The following values of density, lattice parameter c and band gap were calculated for 8 crystals of space group P3m1 that contain selenium with RPBE, using VASP.

| crystal | density (g/cm³) | c (Å) | band gap (eV) |
|---|---|---|---|
| Hg2TeSe | 7.1 | 7.60 | 0.000 |
| Zn2SeS | 4.4 | 6.56 | 1.403 |
| HgCdSe2 | 6.2 | 7.31 | 0.000 |
| ZnHgSe2 | 6.2 | 7.09 | 0.000 |
| MgHgSe2 | 5.3 | 7.13 | 0.304 |
| HgPbSe2 | 6.3 | 8.45 | 0.325 |
| Cd2TeSe | 5.2 | 7.53 | 0.252 |
| Zn2TeSe | 5.1 | 7.01 | 0.493 |

The lattice parameter c and the density generally rise together across the table. The tendency does not hold for Cd2TeSe and ZnHgSe2. The lattice parameter c of Cd2TeSe is larger, 7.53 Å against 7.09 Å, but its density, 5.2 g/cm³, is lower than that of ZnHgSe2, 6.2 g/cm³. Down one group of the periodic table, the series Zn2TeSe 7.01 Å, Cd2TeSe 7.53 Å, Hg2TeSe 7.60 Å shows a lattice parameter c that rises step by step.